**A table of zirconium-doped crystals with their distance to the site's neighbours and change in volume per atom**

We consider 9 zirconium-doped crystals. Their distance to the site's neighbours and change in volume per atom, given in the table, are results of CHGNet 0.3.0 calculations carried out in the chgnet package.

| crystal | crystal structure | defect | mean distance to neighbours (Å) | change in volume (%) |
|---|---|---|---|---|
| LiTaO3 | R3c | Zr-doped, cell of 40 atoms | 2.11 | 1.412 |
| Li2TaNbO6 | R3 | Zr-doped, cell of 40 atoms | 2.11 | 1.398 |
| BaTiO3 | Amm2 | Zr-doped, cell of 40 atoms | 2.13 | 1.192 |
| Sc4AlInN6 | C2/m | Zr-doped, cell of 24 atoms | 2.24 | 1.124 |
| Y2Si2O7 | P2_1/m | Zr-doped, cell of 44 atoms | 2.26 | -1.022 |
| Co | fcc | Zr-doped, cell of 27 atoms | 2.58 | 3.322 |
| TaNbAsP | Imm2 | Zr-doped, cell of 36 atoms | 2.66 | 0.892 |
| LuS | rock salt | Zr-doped, cell of 32 atoms | 2.67 | -0.333 |
| LaZn | CsCl type | Zr-doped, cell of 32 atoms | 2.97 | -1.730 |

Of the crystals in the table, Zr-doped Co has the largest change in volume per atom, at 3.322 %, and Zr-doped LaZn the smallest, at -1.730 %. On the whole, crystals with a larger change in volume per atom have a smaller distance to the site's neighbours. One exception is Zr-doped Co. Its change in volume per atom of 3.322 % exceeds the 1.192 % of Zr-doped BaTiO3, while its distance to the site's neighbours, at 2.58 Å, is larger than that of Zr-doped BaTiO3, at 2.13 Å.